This table covers 6 point defects in crystals that contain bromine. Its columns give the maximum atomic spin moment and maximum gap near the Fermi level, computed with HSE06@PBE using GPAW. The atoms were not relaxed in these runs. That step had been done before, with r2SCAN+D3(BJ).

```
crystal	crystal structure	defect	max. spin moment of an atom (μB)	max. gap near the Fermi level (eV)
H6C6Br3N	P2_1/m	H vacancy (site 3 of 5), cell of 31 atoms	0.303	2.83
BeBr2	Ibam	Br vacancy, cell of 29 atoms	0.073	2.52
BrF3	Cmc2_1	25% Te	0.388	1.85
SbBr3	R-3	Sn-doped, cell of 32 atoms	0.213	1.83
BiBr3	C2/m	Sn-doped, cell of 32 atoms	0.213	1.58
BiSBr	Pnma	S-on-Br antisite, cell of 24 atoms	0.376	1.36
```

In the table, BrF3 with 25% Te has the largest maximum atomic spin moment. That value is 0.388 μB. At the other end sits the Br vacancy in BeBr2, with 0.073 μB. Does the maximum gap near the Fermi level follow the maximum atomic spin moment? In this table, not in any clear way.